Table of change in volume per atom, distance to the site's neighbours and substitution energy for point defects in crystals that contain palladium

The 11 point defects in crystals that contain palladium below are listed with their change in volume per atom, distance to the site's neighbours and substitution energy, computed by PBE in VASP.

| crystal | crystal structure | defect | change in volume (%) | mean distance to neighbours (Å) | substitution energy (eV) |
|---|---|---|---|---|---|
| PdPtTe2Se2 | Pm | P-doped, cell of 24 atoms | -1.54 | 2.40 | 0.5 |
| CdPd5Se | P4/mmm | Co-doped, cell of 28 atoms | -1.37 | 2.79 | 1.9 |
| MnPd | CsCl type | Zn-doped, cell of 32 atoms | -0.24 | 2.66 | -0.7 |
| In3Pd2 | P-3m1 | Sn-doped, cell of 30 atoms | 0.40 | 3.07 | 0.1 |
| PdPt | R-3m | Au-doped, cell of 32 atoms | 0.48 | 2.82 | 0.2 |
| FePd | R-3m | Cr-doped, cell of 32 atoms | 0.73 | 2.74 | 0.9 |
| PdRuSi4 | R-3m | Ga-doped, cell of 24 atoms | 1.03 | 2.73 | 0.2 |
| ZnAl4Pd | I222 | Mg-doped, −1.2% biaxial strain in the (100) plane, cell of 24 atoms | 1.20 | 2.70 | 0.8 |
| PdPb2 | I4/mcm | Au-doped, cell of 24 atoms | 1.42 | 3.07 | 0.4 |
| NaPd3O4 | Pm-3n | Hf-doped, cell of 32 atoms | 2.03 | 2.26 | -6.0 |
| PdS2 | Pa-3 | Te-doped, cell of 24 atoms | 2.86 | 2.41 | 0.3 |

No clear relation between substitution energy and distance to the site's neighbours appears in this table. The defects are neutral. Their energies refer to atoms exchanged with the pure elements.